Band gap and effective electron mass in crystals that contain cadmium

The table below lists the band gap and effective electron mass of 11 crystals that contain cadmium. I calculated all values with AM05 in VASP.

| crystal | structure | band gap (eV) | electron mass (mₑ) |
|---|---|---|---|
| Ga2CdO4 | I-4 | 1.9 | 0.27 |
| Al4CdAs4S | R3m | 1.5 | 0.13 |
| CdP2 | Pna2_1 | 1.4 | 0.52 |
| Mg2Zn3CdO6 | P31m | 1.3 | 0.22 |
| Mg3CdO4 | Pm-3m | 1.1 | 0.26 |
| ZnCd2Te3 | Cmc2_1 | 0.9 | 0.07 |
| Zn3CdTe2S2 | Cmm2 | 0.8 | 0.11 |
| MgZn3Cd2O6 | P31m | 0.7 | 0.15 |
| CdSb2 | Pna2_1 | 0.6 | 0.11 |
| CdSe | zinc blende | 0.6 | 0.06 |
| Cd4TeSe2S | Pm | 0.4 | 0.06 |

I see a general tendency for the effective electron mass to be larger when the band gap is larger. It is a tendency, not a law. The rule does not hold for Al4CdAs4S compared with Mg3CdO4. Its band gap is larger (1.5 eV versus 1.1 eV), but its effective electron mass is smaller (0.13 mₑ versus 0.26 mₑ).

If I sort the table by band gap, Ga2CdO4 comes out on top at 1.9 eV and Cd4TeSe2S at the bottom at 0.4 eV. Averaging the band gap gives 0.7 eV for the 3 crystals that contain tellurium and 1.1 eV for all the others.